Here are the calculated formation energy and bulk modulus of 11 crystals that contain selenium. Method: PET-OMAD-S, run in UPET 0.3.1.

| crystal | structure | formation energy (eV/atom) | bulk modulus (GPa) |
|---|---|---|---|
| As2Se5 | Fdd2 | 0.018 | 5.99 |
| GeSn2Te3Se | Cm | -0.194 | 36.21 |
| GaAg2BSe4 | I-4 | -0.238 | 67.09 |
| Cd6Te5Se | P2/m | -0.290 | 54.89 |
| CdHg2Se3 | Cm | -0.319 | 50.36 |
| Sn3TeSe2 | P-3m1 | -0.391 | 46.32 |
| ZnHgSe2 | P-4m2 | -0.423 | 55.80 |
| Cd4TeSeS2 | Amm2 | -0.526 | 52.14 |
| ZrSnSe4 | I-4 | -0.577 | 11.07 |
| Mg2CdHgSe4 | Pmm2 | -0.791 | 47.99 |
| Mg5Se4S | I-4m2 | -1.251 | 47.44 |

Across the table, the bulk modulus ranges from 5.99 GPa for As2Se5 to 67.09 GPa for GaAg2BSe4. We see no clear link between the bulk modulus and the formation energy here. For the 3 crystals that contain tin, the bulk modulus averages 31.20 GPa. The remaining crystals average 47.71 GPa.